Point defects in crystals that contain gold, maximum shift of a host atom and outward shift of the neighbours

The data set covers 17 point defects in crystals that contain gold. For each of them the table gives the maximum shift of a host atom and outward shift of the neighbours, calculated with SevenNet-0 in SevenNet 0.13.0.

```
crystal      crystal structure                                                                        defect  max. shift of a host atom (Å)  mean outward shift of neighbours (Å)
Au2O                     Pn-3m                                                   O vacancy, cell of 23 atoms                          0.336                                 −0.34
CaAl8Au4Si                P4mm                                    Au vacancy (site 3 of 4), cell of 27 atoms                          0.190                                 −0.19
Li2AlAuAs2                 R3m                                    Li vacancy (4-fold site), cell of 23 atoms                          0.183                                 −0.18
Na2AuSn                  F-43m                   Au-on-Na antisite (next to 4 Na and 4 Sn), cell of 32 atoms                          0.270                                 −0.14
AuSb2                     Pa-3                                           Au-on-Sb antisite, cell of 24 atoms                          0.756                                 −0.09
ZnAu                 CsCl type                                                  Au vacancy, cell of 31 atoms                          0.084                                 −0.08
Na4AuPd3Pb4               C222                                                  Na vacancy, cell of 23 atoms                          0.511                                 −0.06
CaAl9CoAu                P-6m2                                    Al vacancy (2-fold site), cell of 23 atoms                          0.361                                 −0.06
In4Au                   I4/mmm                                                  Au vacancy, cell of 24 atoms                          0.448                                 −0.05
CuAu7                     C2/m                                    Au vacancy (site 3 of 4), cell of 23 atoms                          0.158                                 −0.05
Zr2AuIrSn2                 R3m                                   Sn vacancy (10-fold site), cell of 23 atoms                          0.124                                 −0.05
RbAuSe                    Cmcm         Rb vacancy, +1.6% biaxial strain in the (100) plane, cell of 23 atoms                          0.424                                 −0.04
Mn2NiAuSb2                 R3m                                    Mn vacancy (4-fold site), cell of 23 atoms                          0.028                                  0.00
Al5Ga3Au4                P-43m                                                  Ga vacancy, cell of 23 atoms                          0.060                                  0.01
YAuO2                 P6_3/mmc  Y-on-Au antisite, −1.5% biaxial strain in the (0001) plane, cell of 32 atoms                          0.144                                  0.07
AuPdSn8                   C222                                    Sn vacancy (site 1 of 2), cell of 29 atoms                          0.326                                  0.12
NaAuF4                  I4/mcm                                                  Au vacancy, cell of 23 atoms                          1.091                                  0.26
```

I could not find a clear link between the maximum shift of a host atom and the outward shift of the neighbours in these data.